Comparison of crystals of space group Cmcm by volumes per atom

Below are the volumes per atom of 13 crystals of space group Cmcm, obtained from PBEsol calculations in VASP. The mean atomic mass is independent of the calculations, being determined by the formula.

| crystal | volume per atom (Å³) | mean atomic mass (u) |
|---|---|---|
| Na2LiTe3 | 29.218 | 73 |
| Na2TeO4 | 15.517 | 34 |
| TiTa2 | 17.190 | 137 |
| AlFeCo2 | 11.141 | 50 |
| FeNi6Pt | 11.165 | 75 |
| WMoO5 | 17.631 | 51 |
| Sr3Sn2O7 | 14.187 | 51 |
| CaMoO3 | 11.064 | 37 |
| SrSn | 33.678 | 103 |
| LaCoGe2 | 18.653 | 86 |
| AlAg2 | 16.054 | 81 |
| RbPbI3 | 42.537 | 135 |
| Cu2AgBr3 | 24.947 | 79 |

Among these crystals, the volume per atom is largest for RbPbI3 (42.537 Å³) and smallest for CaMoO3 (11.064 Å³). Crystals with a higher mean atomic mass tend to have a larger volume per atom as well. TiTa2 is an exception: its mean atomic mass is higher than that of Na2LiTe3 (137 u against 73 u), yet its volume per atom is smaller (17.190 Å³ against 29.218 Å³). The mean atomic mass is 137 u for TiTa2 and 135 u for RbPbI3, nearly equal, whereas the volume per atom is clearly different at 17.190 Å³ and 42.537 Å³ respectively.